For 9 crystals of space group Pm-3m that contain boron I calculated the lattice parameter a, elastic constant C44 and Poisson's ratio with MACE-MPA-0, using MACE. The results are in the table.

```
crystal,a (Å),C44 (GPa),Poisson's ratio
Sc3PbB,4.687,53.86,0.16
Sc3BBi,4.679,48.34,0.19
Sc3TlB,4.667,35.47,0.22
Li3InB,4.338,7.93,0.26
SrB6,4.179,63.13,0.26
PrB6,4.171,60.83,0.30
Mg3InB,4.596,10.77,0.34
YB6,4.114,18.84,0.36
GdNi3B,4.038,5.70,0.42
```

The lattice parameter a and the Poisson's ratio tended to move in opposite directions: where the lattice parameter a was larger, the Poisson's ratio was mostly lower. One exception was Mg3InB: its lattice parameter a was larger than that of SrB6 (4.596 Å against 4.179 Å), yet its Poisson's ratio was higher (0.34 against 0.26). For the 3 crystals that contain scandium, the Poisson's ratio averaged 0.19, compared with 0.32 for the remaining ones. The Poisson's ratio ranged from 0.16 for Sc3PbB up to 0.42 for GdNi3B.